**Calculated mean nearest-neighbour distance, elastic constant C12, Young's modulus and density for crystals of four elements**

Calculations with PBE in Quantum ESPRESSO 7.5 provide the mean nearest-neighbour distance, elastic constant C12, Young's modulus and density of 7 crystals of four elements, which are given in the table below.

| crystal | structure | mean nearest-neighbour distance (Å) | C12 (GPa) | Young's modulus (GPa) | density (g/cm³) |
|---|---|---|---|---|---|
| Ca2NbAlO6 | P4/mmm | 2.0542 | 90 | 246.1 | 4.15 |
| Ti2AlCuO6 | R3 | 1.9111 | 176 | 199.4 | 4.65 |
| Nb4CS2N | P-3m1 | 2.3046 | 154 | 186.6 | 6.98 |
| TiAl5CoW | P4/mmm | 2.6542 | 149 | 179.5 | 6.01 |
| YAlIn2N4 | P3m1 | 2.0836 | 90 | 118.6 | 5.48 |
| NaLiLa2Se4 | P4/mmm | 2.9317 | 23 | 68.0 | 4.70 |
| Cd3HgSeS3 | P3m1 | 2.5924 | 42 | 42.5 | 5.43 |

A tendency can be seen in the table: a higher Young's modulus mostly comes with a higher elastic constant C12. Not every pair follows this pattern. For Ca2NbAlO6 the Young's modulus is 246.1 GPa and for Nb4CS2N it is 186.6 GPa, so Ca2NbAlO6 has the higher Young's modulus, yet the elastic constant C12 of Ca2NbAlO6, 90 GPa, is lower than the 154 GPa of Nb4CS2N.